# Density of states near the Fermi level, volume per atom and formation energy for a set of crystals of space group Pm that contain germanium

We calculated the density of states near the Fermi level, volume per atom and formation energy of 8 crystals of space group Pm that contain germanium with PBEsol. The calculations used GPAW. The table gives the results. Unlike the other columns, the mean atomic mass needs no calculation. The formula gives it.

| crystal | DOS within 0.2 eV of the Fermi level (states/eV per atom) | volume per atom (Å³) | mean atomic mass (u) | formation energy (eV/atom) |
|---|---|---|---|---|
| Pd2Ir2Si3Ge | 0.234 | 14.8 | 94.27 | −0.6265 |
| GeSn6C | 0.243 | 27.6 | 99.61 | 0.3912 |
| PdPt3Si2Ge2 | 0.256 | 15.5 | 111.64 | −0.6099 |
| Pd3PtSi2Ge2 | 0.259 | 15.3 | 89.47 | −0.5834 |
| Ni2Pd2SiGe3 | 0.328 | 14.2 | 72.03 | −0.4652 |
| HfTaSiGe | 0.503 | 16.4 | 115.04 | −0.5180 |
| HfNb3Si2Ge2 | 0.563 | 16.2 | 82.33 | −0.5726 |
| V3WSi2Ge2 | 0.659 | 13.9 | 67.26 | −0.2231 |

A trend links the two properties. When the volume per atom is larger, the mean atomic mass is usually higher as well. An exception is HfNb3Si2Ge2. Its volume per atom of 16.2 Å³ is larger than the 14.8 Å³ of Pd2Ir2Si3Ge. Its mean atomic mass of 82.33 u is lower than the 94.27 u of Pd2Ir2Si3Ge. The largest volume per atom in the table belongs to GeSn6C (27.6 Å³). The smallest volume per atom belongs to V3WSi2Ge2 (13.9 Å³).